I ran PBEsol calculations in VASP 6.6.1 on 9 crystals that contain lithium to get their volume per atom, band gap, formation energy and density. The table gives the results.

\begin{tabular}{lrrrr}
\hline
crystal & volume per atom (Å³) & band gap (eV) & formation energy (eV/atom) & density (g/cm³) \\
\hline
LiInSnO4 (Pmc2\_1) & 11.70 & 0.34 & -1.6655 & 6.17 \\
NaLiMn3Te4 (Cm) & 27.67 & 0.00 & -0.2184 & 4.70 \\
SrCaLi4Nb4O14 (Amm2) & 11.52 & 2.00 & -2.7912 & 4.51 \\
CaLiAlF6 (P312) & 11.59 & 7.75 & -3.6063 & 2.99 \\
LiAl2Cu (P-3m1) & 18.59 & 0.00 & 0.0314 & 2.78 \\
SrLi4CS (P-6m2) & 17.28 & 0.21 & -0.1534 & 2.19 \\
CaLi4N2 (I4\_1/amd) & 12.63 & 1.37 & -0.5618 & 1.80 \\
LiAuTe4 (P2/c) & 27.40 & 0.00 & -0.2575 & 7.22 \\
Li16TaNbP8O (R3) & 15.69 & 1.78 & -0.8185 & 2.54 \\
\hline
\end{tabular}

I get a mean band gap of 3.71 eV for the 3 crystals that contain calcium and 0.39 eV for the remaining ones. Crystals with a larger band gap mostly have a smaller volume per atom, though not without exceptions. Compare Li16TaNbP8O with LiInSnO4: the first has the larger band gap (1.78 eV against 0.34 eV) and still the larger volume per atom (15.69 Å³ against 11.70 Å³). These results say nothing about whether each crystal can actually be made, and some exist only on paper.